This table holds calculated density and volume per atom for 6 crystals of space group Pmn2_1 that contain phosphorus. The method is SevenNet-l3i5+D3(BJ), and the program is SevenNet. The mean atomic mass is not a calculated result. It follows from the formula.

| crystal | density (g/cm³) | volume per atom (Å³) | mean atomic mass (u) |
|---|---|---|---|
| Cu3PS4 | 4.35 | 16.70 | 43.7 |
| AlInP2 | 3.72 | 22.75 | 50.9 |
| Ag3PS4 | 4.76 | 21.06 | 60.4 |
| GaInAsP | 4.98 | 24.20 | 72.6 |
| AgBiPCl | 6.96 | 22.86 | 95.8 |
| Bi2PICl2 | 5.83 | 30.70 | 107.8 |

Crystals with a higher mean atomic mass mostly have a larger volume per atom too. AlInP2 and Ag3PS4 are one counterexample. The mean atomic mass of Ag3PS4 (60.4 u) is higher than that of AlInP2 (50.9 u), but the volume per atom of Ag3PS4 (21.06 Å³) is smaller than that of AlInP2 (22.75 Å³). The volume per atom ranges from 16.70 Å³ for Cu3PS4 up to 30.70 Å³ for Bi2PICl2.